**Point defects in crystals that contain nitrogen and their calculated defect formation energy and maximum shift of a host atom**

For 13 point defects in crystals that contain nitrogen, the defect formation energy and maximum shift of a host atom were calculated with PET-OMat-S using UPET, and the results are collected in the table below.

| crystal | crystal structure | defect | defect formation energy (eV) | max. shift of a host atom (Å) |
|---|---|---|---|---|
| AlGaIn2N4 | I-4 | Ga interstitial, cell of 33 atoms | 6.14 | 0.723 |
| Mg2SiSnN4 | I-4 | Mg-on-Si antisite, cell of 32 atoms | 5.55 | 0.270 |
| TaNbN2 | P-3m1 | B interstitial, cell of 33 atoms | 4.45 | 1.517 |
| Sc5GaN6 | Amm2 | Ga interstitial, cell of 25 atoms | 4.31 | 0.883 |
| Si3Sn3N8 | Pm | Xe interstitial, cell of 29 atoms | 3.90 | 0.387 |
| AlN | wurtzite | H interstitial, cell of 37 atoms | 2.81 | 0.049 |
| Si5GeN8 | Pm | Ge-on-Si antisite (site 5 of 5), cell of 28 atoms | 2.65 | 0.090 |
| ScInN2 | Cm | N vacancy (site 3 of 6), cell of 35 atoms | 1.83 | 0.154 |
| ScAlInN3 | P3m1 | H interstitial, cell of 25 atoms | 1.57 | 0.254 |
| ZrN | rock salt | H interstitial, cell of 33 atoms | 1.35 | 0.141 |
| Hf2Ti4C3N3 | Cm | H interstitial, cell of 25 atoms | 1.27 | 0.090 |
| HfMoN2 | P-6m2 | N vacancy, cell of 35 atoms | 0.83 | 0.092 |
| WMoN2 | P6_3/mmc | Mo-on-W antisite, cell of 32 atoms | -0.55 | 0.015 |

Crystals with a higher defect formation energy tend to have a larger maximum shift of a host atom as well, although the relation is not strict. Compared with the H interstitial in ZrN, the H interstitial in AlN has the higher defect formation energy (2.81 eV against 1.35 eV) and nevertheless the smaller maximum shift of a host atom (0.049 Å against 0.141 Å), contrary to the tendency. The same irregularity appears for the Ga interstitial in AlGaIn2N4 relative to the B interstitial in TaNbN2. Here the Ga interstitial in AlGaIn2N4 has the higher defect formation energy of the two, with 6.14 eV against 4.45 eV, and yet its maximum shift of a host atom is smaller, amounting to 0.723 Å as against 1.517 Å for the B interstitial in TaNbN2. The highest defect formation energy in the table belongs to the Ga interstitial in AlGaIn2N4, at 6.14 eV, while the lowest is that of the Mo-on-W antisite in WMoN2, at -0.55 eV.

All defects are neutral, and their energies refer to the exchange of atoms with the pure elements.